We calculate the minimum direct gap, Poisson's ratio and estimated Vickers hardness of 8 crystals of space group Cm with PBEsol, using the unnamed code, and collect the results below.

| crystal | minimum direct gap (eV) | Poisson's ratio | estimated Vickers hardness (GPa) |
|---|---|---|---|
| In4AsP3 | 0.287 | 0.29 | 5 |
| Al3Ga5As4P4 | 1.421 | 0.26 | 7 |
| Si2Sn | 0.461 | 0.24 | 7 |
| Al7AsP6 | 1.665 | 0.28 | 7 |
| Al4AsP3 | 1.590 | 0.27 | 7 |
| AlIn2BP4 | 0.195 | 0.28 | 6 |
| AlGa3P2N2 | 0.389 | 0.26 | 10 |
| Ga4AsP3 | 1.325 | 0.24 | 8 |

The Poisson's ratio and the estimated Vickers hardness mostly move in opposite directions across the table. One exception is AlGa3P2N2 compared with Si2Sn. Its Poisson's ratio is higher (0.26 against 0.24), while its estimated Vickers hardness is higher (10 GPa against 7 GPa). For the 3 crystals that contain gallium, the Poisson's ratio averages 0.25. The rest average 0.27.